Calculations with PBE in VASP 6.6.1 provide the density and volume per atom of 8 crystals of space group P4/mmm that contain antimony, which are given in the table below. Of the quantities listed, only the mean atomic mass is obtained from the formula rather than from the calculations.

| crystal | density (g/cm³) | volume per atom (Å³) | mean atomic mass (u) |
|---|---|---|---|
| Ge2Sb2Te | 4.8 | 36.08 | 103.28 |
| Ge2Sb2S | 4.4 | 31.92 | 84.17 |
| ScIn3SbP | 4.9 | 30.80 | 90.36 |
| Ge2Sb2Se | 5.5 | 28.34 | 93.55 |
| In5Sb | 6.9 | 27.80 | 115.98 |
| CuGe3Sb2I | 5.9 | 26.26 | 93.12 |
| GaSb3 | 6.9 | 26.21 | 108.75 |
| TaSb | 10.3 | 24.30 | 151.35 |

In general, a higher density goes together with a smaller volume per atom. An exception is Ge2Sb2Te. Its density of 4.8 g/cm³ exceeds the 4.4 g/cm³ of Ge2Sb2S, but its volume per atom, 36.08 Å³, is larger than that of Ge2Sb2S, 31.92 Å³. The mean atomic mass of Ge2Sb2Te is 103.28 u, whereas that of Ge2Sb2S is 84.17 u. This difference outweighs the larger volume per atom of Ge2Sb2Te and makes it the denser crystal. Along Ge2Sb2S 4.4 g/cm³, Ge2Sb2Se 5.5 g/cm³, Ge2Sb2Te 4.8 g/cm³, where one element descends its group, the density does not move steadily up or down. Separating the 4 crystals that contain germanium from the others gives mean densities of 5.2 g/cm³ and 7.2 g/cm³, respectively. TaSb shows the highest density in the table (10.3 g/cm³), while the lowest belongs to Ge2Sb2S (4.4 g/cm³).